# A look at bulk modulus, Debye temperature, Young's modulus and mean nearest-neighbour distance in crystals of space group P-3m1

The following table brings together 13 crystals of space group P-3m1, with bulk modulus, Debye temperature, Young's modulus and mean nearest-neighbour distance for each, as calculated with SevenNet-0 in the program SevenNet.

| crystal | bulk modulus (GPa) | elastic Debye temperature (K) | Young's modulus (GPa) | mean nearest-neighbour distance (Å) |
|---|---|---|---|---|
| BaGa3Sn2 | 32.39 | 94.5 | 12.08 | 3.022 |
| Ba2GeTe3 | 32.33 | 176.3 | 43.52 | 3.325 |
| Mg3Sb2 | 40.54 | 219.3 | 40.43 | 2.910 |
| In2Co3 | 113.73 | 220.8 | 64.61 | 2.495 |
| Ti6AlSn | 109.65 | 239.3 | 49.49 | 2.843 |
| Ba2CoCuO6 | 69.08 | 262.2 | 56.67 | 2.086 |
| La2NbCrGe6 | 91.72 | 270.3 | 91.53 | 2.671 |
| YBiO3 | 126.98 | 278.3 | 88.65 | 2.346 |
| Al3CoRh2 | 181.66 | 331.9 | 110.36 | 2.542 |
| Na2CrCoO4 | 83.59 | 448.6 | 98.62 | 2.131 |
| Sc3C2Cl | 115.80 | 571.6 | 165.50 | 2.340 |
| Ti2MoN3 | 291.36 | 581.2 | 247.09 | 2.128 |
| Ba2SrTi3O9 | 161.59 | 589.8 | 244.23 | 2.165 |

The largest mean nearest-neighbour distance in the table belongs to Ba2GeTe3, at 3.325 Å, while Ba2CoCuO6 sits at the other end with 2.086 Å. In most cases, the crystals with the larger mean nearest-neighbour distance turn out to be the ones with the lower Debye temperature. Sc3C2Cl and Ba2CoCuO6 go against the tendency: Sc3C2Cl has the larger mean nearest-neighbour distance of the two (2.340 Å against 2.086 Å), while its Debye temperature is higher (571.6 K against 262.2 K).

Calculations like these do not establish that every crystal listed can be made, and some exist only as theoretical proposals.